The calculations used LDA as implemented in SIESTA. They were carried out for 12 crystals of space group P6_3/mmc. The table gives the resulting density, mean nearest-neighbour distance and formation energy. Unlike the other columns, the mean atomic mass is fixed by the formula.

```
crystal  density (g/cm³)  mean atomic mass (u)  mean nearest-neighbour distance (Å)  formation energy (eV/atom)
ScN                 3.80                    29                                 2.12                       -2.41
LiS                 2.11                    20                                 2.36                       -1.12
WS2                 8.10                    83                                 2.39                       -1.11
NiSiGe              6.62                    53                                 2.49                        0.37
CaCuP               4.30                    45                                 2.52                       -0.94
Cu3Ir              13.52                    96                                 2.53                        0.17
CdSe                6.05                    96                                 2.64                       -0.45
NaLiSe2             3.77                    47                                 2.68                       -0.89
LiSiPb              6.56                    81                                 2.87                        0.06
Mg3Zn               3.12                    35                                 2.89                       -0.03
LiGePb              7.32                    96                                 2.93                       -0.09
LiSnPb              7.35                   111                                 3.07                       -0.15
```

The mean atomic mass and the density tend to rise together. This holds for most, though not necessarily all, entries. Compare CdSe with WS2. CdSe has the higher mean atomic mass of the two, 96 u against 83 u. Its density is still lower, 6.05 g/cm³ against 8.10 g/cm³. This pair is an exception. The heavier atoms of CdSe would raise its density. Their larger volume lowers it more. The volumes per atom are 26.267 Å³ for CdSe and 16.953 Å³ for WS2. This accounts for CdSe being the less dense crystal.